The bulk modulus, mean nearest-neighbour distance, minimum optical phonon frequency and shear modulus of crystals that contain cadmium as calculated

Using SevenNet with SevenNet-l3i5, the bulk modulus, mean nearest-neighbour distance, minimum optical phonon frequency and shear modulus were calculated for 18 crystals that contain cadmium, and the table below presents them side by side.

\begin{tabular}{lrrrrr}
\hline
crystal & structure & bulk modulus (GPa) & mean nearest-neighbour distance (Å) & min. optical phonon at Γ (cm⁻¹) & shear modulus (GPa) \\
\hline
In2CdTe2Se2 & C2 & 21.70 & 2.7146 & 43.4 & 12 \\
BaCd2BiSb & P3m1 & 28.24 & 3.0882 & 29.2 & 7 \\
Cd4Te3S & Pmm2 & 37.02 & 2.7289 & 29.3 & 13 \\
Cd4Hg2TeSe5 & P3m1 & 41.30 & 2.7102 & 16.6 & 12 \\
CdPb5Se2S4 & C2/m & 45.41 & 2.8733 & -25.9 & 21 \\
Cd2HgSe2S & I-4m2 & 47.18 & 2.6427 & 28.8 & 14 \\
CdAg2SnS4 & Ama2 & 49.88 & 2.4846 & 26.0 & 13 \\
Mg2Cd2SeS3 & P3m1 & 50.30 & 2.5311 & 34.5 & 16 \\
Sr2Cd5Cu5 & P-6m2 & 54.04 & 2.7710 & 34.6 & 17 \\
Zn3Cd2Se2S3 & R3m & 56.73 & 2.4380 & 26.9 & 18 \\
Cd2Cu2SeS3 & Cm & 57.31 & 2.3724 & 40.7 & 12 \\
CdAgN & P-6m2 & 75.38 & 2.1698 & 83.1 & 19 \\
SrCd2F6 & P-3m1 & 85.10 & 2.3761 & 66.3 & 26 \\
MgZn2Cd3O6 & Cm & 105.00 & 2.0715 & 44.0 & 27 \\
HfCd2O4 & Pbam & 109.76 & 2.1480 & 55.7 & 43 \\
Cd4SiSnO8 & F-43m & 131.82 & 1.9648 & 50.2 & 32 \\
AlInCdO4 & Imma & 147.09 & 2.0263 & 99.4 & 56 \\
CdFe5O8 & F-43m & 147.10 & 2.0656 & 105.4 & 41 \\
\hline
\end{tabular}

The table suggests that the bulk modulus follows the minimum optical phonon frequency in the same direction, so that a higher minimum optical phonon frequency generally goes along with a higher bulk modulus. Compare In2CdTe2Se2 with Zn3Cd2Se2S3: In2CdTe2Se2 has the higher minimum optical phonon frequency, 43.4 cm⁻¹ against 26.9 cm⁻¹, while its bulk modulus of 21.70 GPa is lower than the 56.73 GPa of Zn3Cd2Se2S3. Although In2CdTe2Se2 and MgZn2Cd3O6 hardly differ in minimum optical phonon frequency (43.4 cm⁻¹ and 44.0 cm⁻¹), they are clearly apart in bulk modulus, the values being 21.70 GPa for In2CdTe2Se2 and 105.00 GPa for MgZn2Cd3O6.

The table lists phonon frequencies, and any negative value among them denotes an imaginary frequency. When such a value appears, the structure is not stable in the form considered.